The table below lists the elastic constant C12 and mean nearest-neighbour distance of 10 crystals of four elements, as calculated with MACE-MPA-0 in MACE.

| crystal | C12 (GPa) | mean nearest-neighbour distance (Å) |
|---|---|---|
| Ti3W3C2N4 (P3m1) | 260.55 | 2.12 |
| KScTi2O6 (P4/mmm) | 127.81 | 2.07 |
| FeMoAsP (P3m1) | 120.91 | 2.35 |
| ZrSi5Ge2C4 (R3) | 95.96 | 2.00 |
| RbHf2AlO6 (P4/mmm) | 71.05 | 2.04 |
| MgCd2SnO4 (P3m1) | 62.90 | 2.15 |
| SrLiIn3P4 (P-43m) | 45.64 | 2.59 |
| BeHg2SeS2 (P3m1) | 38.45 | 2.36 |
| Sr8Sb4H2O (I4/mmm) | 20.00 | 2.78 |
| Na2Mn2BiAs (P4mm) | 4.97 | 2.80 |

Of all the entries, Na2Mn2BiAs shows the largest mean nearest-neighbour distance (2.80 Å) and ZrSi5Ge2C4 the smallest (2.00 Å). As a rule, those crystals whose mean nearest-neighbour distance is larger have an elastic constant C12 that is lower. An exception is Ti3W3C2N4 compared with ZrSi5Ge2C4. Its mean nearest-neighbour distance is larger: 2.12 Å versus 2.00 Å. Its elastic constant C12 is higher: 260.55 GPa versus 95.96 GPa. Similarly, whereas FeMoAsP has a larger mean nearest-neighbour distance than RbHf2AlO6 (2.35 Å and 2.04 Å respectively), the elastic constant C12 of FeMoAsP is higher than that of RbHf2AlO6, with values of 120.91 GPa and 71.05 GPa. Although the mean nearest-neighbour distance of Ti3W3C2N4 (2.12 Å) is close to that of MgCd2SnO4 (2.15 Å), the two differ markedly in elastic constant C12, with 260.55 GPa and 62.90 GPa.